### Calculated elastic constant C12, elastic constant C11 and Young's modulus for crystals of three elements

Here we have 15 crystals of three elements, and for each one the table lists the elastic constant C12, elastic constant C11 and Young's modulus, which we calculated with PBEsol in VASP 6.6.1.

| crystal | C12 (GPa) | C11 (GPa) | Young's modulus (GPa) |
|---|---|---|---|
| Rb2PdBr6 (Fm-3m) | 10.9 | 20.82 | 18.2 |
| KBrF4 (I4/mcm) | 18.4 | 27.90 | 23.3 |
| Ga2HgSe4 (I-4) | 23.8 | 52.76 | 51.3 |
| Ba3GeSe4 (Pm-3m) | 13.0 | 101.62 | 56.8 |
| BaSiF6 (R-3m) | 42.4 | 102.43 | 72.1 |
| Ca2RuH6 (Fm-3m) | 27.0 | 129.43 | 106.5 |
| PdPtTe2 (P-3m1) | 121.2 | 160.13 | 63.8 |
| LuNiBi (half-Heusler) | 49.7 | 186.66 | 142.9 |
| Ni2RuSi6 (P-3m1) | 129.9 | 230.10 | 144.7 |
| Zr2CN4 (P-3m1) | 147.2 | 230.96 | 94.3 |
| Ti3InGe (Pm-3m) | 12.9 | 259.23 | 108.6 |
| GaBiO3 (cubic perovskite) | 128.0 | 315.29 | 249.7 |
| Ga3InN4 (P4/mmm) | 63.9 | 405.29 | 310.7 |
| ZrHfO4 (R-3m) | 162.1 | 411.07 | 304.1 |
| Hf2TaC3 (I4/mmm) | 176.6 | 562.80 | 524.5 |

Now compare Young's modulus with elastic constant C11: crystals with a higher Young's modulus mostly have a higher elastic constant C11 too. If you compare LuNiBi with Zr2CN4, it goes against the trend. LuNiBi has the higher Young's modulus (142.9 GPa against 94.3 GPa), and still its elastic constant C11 (186.66 GPa) is lower than that of Zr2CN4 (230.96 GPa). The Young's modulus spans from 18.2 GPa for Rb2PdBr6 up to 524.5 GPa for Hf2TaC3.